For 6 point defects in crystals that contain magnesium, the gap between filled and empty levels and maximum atomic spin moment were calculated with PBEsol using the unnamed plane-wave code. The results are given in the table.

```json
[
  {"crystal": "MgO2", "crystal structure": "Pa-3", "defect": "Br-doped, cell of 48 atoms", "gap between filled and empty levels (eV)": 1.06, "max. spin moment of an atom (μB)": 0.51},
  {"crystal": "MgTi2O5", "crystal structure": "Cmcm", "defect": "Cu-doped, cell of 48 atoms", "gap between filled and empty levels (eV)": 0.61, "max. spin moment of an atom (μB)": 0.60},
  {"crystal": "MgZnSi2O6", "crystal structure": "R3", "defect": "7.14% V", "gap between filled and empty levels (eV)": 0.30, "max. spin moment of an atom (μB)": 0.76},
  {"crystal": "Mg2GaCuSe4", "crystal structure": "I-42m", "defect": "Cl-doped, cell of 40 atoms", "gap between filled and empty levels (eV)": 0.00, "max. spin moment of an atom (μB)": 0.22},
  {"crystal": "Mg2ZnCdO4", "crystal structure": "P3m1", "defect": "Zn vacancy, cell of 31 atoms", "gap between filled and empty levels (eV)": 0.00, "max. spin moment of an atom (μB)": 0.35},
  {"crystal": "Mg3WN4", "crystal structure": "Pmn2_1", "defect": "V-doped, cell of 32 atoms", "gap between filled and empty levels (eV)": 0.00, "max. spin moment of an atom (μB)": 0.16}
]
```

Among the listed crystals, the maximum atomic spin moment is largest for MgZnSi2O6 with 7.14% V (0.76 μB) and smallest for V-doped Mg3WN4 (0.16 μB). The gap between filled and empty levels tends to increase with the maximum atomic spin moment: crystals whose maximum atomic spin moment is larger mostly have a larger gap between filled and empty levels. Although the maximum atomic spin moment of MgZnSi2O6 with 7.14% V (0.76 μB) is larger than that of Br-doped MgO2 (0.51 μB), the gap between filled and empty levels of MgZnSi2O6 with 7.14% V (0.30 eV) is smaller than that of Br-doped MgO2 (1.06 eV).